The mean nearest-neighbour distance, band gap and surface energy of films with (010) faces that contain sulfur as calculated

Listed here are the mean nearest-neighbour distance, band gap and surface energy of 9 films with (010) faces that contain sulfur, each value calculated with PBEsol in Quantum ESPRESSO.

| crystal | crystal structure | film | mean nearest-neighbour distance (Å) | band gap (eV) | surface energy (J/m²) |
|---|---|---|---|---|---|
| PdSeS(010) | P2_1/c | 11.4 Å | 2.266 | 0.000 | 0.650 |
| ZrS2(010) | P2_1/c | 9.5 Å | 2.451 | 0.753 | 1.067 |
| SnS(010) | Pnma | 8.0 Å | 2.563 | 1.075 | 0.431 |
| GaBSO2(010) | Ima2 | 18.0 Å | 1.660 | 1.188 | 0.469 |
| Zn2Cd3S5(010) | Cm | 7.9 Å | 2.357 | 1.872 | 0.431 |
| La2S2O(010) | Pnma | 8.1 Å | 2.488 | 2.194 | 0.941 |
| CaCdS2O8(010) | Amm2 | 10.4 Å | 1.623 | 3.624 | 0.233 |
| BaCSNCl(010) | P2_1/m | 4.6 Å | 1.939 | 4.150 | 0.208 |
| CsSO2F(010) | Pnma | 6.3 Å | 1.863 | 4.412 | 0.156 |

Of the crystals listed, ZrS2(010) has the highest surface energy (1.067 J/m²) and CsSO2F(010) the lowest surface energy (0.156 J/m²). Crystals with a higher surface energy mostly have a smaller band gap. One deviation concerns La2S2O(010) and SnS(010): with 0.941 J/m² against 0.431 J/m², La2S2O(010) has the higher surface energy, yet its band gap, 2.194 eV, is larger than the 1.075 eV of SnS(010).